## Results for crystals of three elements: Debye temperature, Poisson's ratio and formation energy

We look at 7 crystals of three elements in this table. The Debye temperature, Poisson's ratio and formation energy were calculated with PET-MAD-S 1.6, using UPET 0.3.1. Unlike the other columns, the mean atomic mass depends only on the formula.

```
crystal    structure  elastic Debye temperature (K)  Poisson's ratio  formation energy (eV/atom)  mean atomic mass (u)
TiVC2         P4/mmm                            870             0.20                     -0.8016                 30.71
CaSn3Te4       Pm-3m                            203             0.27                     -0.6923                113.33
Al2SbAs          R3m                            316             0.27                     -0.3961                 62.66
CdSnP2         I-42d                            265             0.31                     -0.1819                 73.27
SrCaMg4       P6_3mc                            311             0.22                     -0.1319                 37.49
Mg10AlIn3         Cm                            313             0.27                     -0.0988                 43.89
CdSnBi2        I-42d                            141             0.33                      0.0359                162.27
```

- The highest Debye temperature belongs to TiVC2 (870 K). The lowest Debye temperature belongs to CdSnBi2 (141 K).
- The mean atomic mass and the Debye temperature mostly move in opposite directions here. Where the mean atomic mass is higher, the Debye temperature is usually lower.
- The tendency does not always hold. For Al2SbAs the mean atomic mass is 62.66 u, for SrCaMg4 it is 37.49 u. The Debye temperature of Al2SbAs is 316 K, which is higher than the 311 K of SrCaMg4.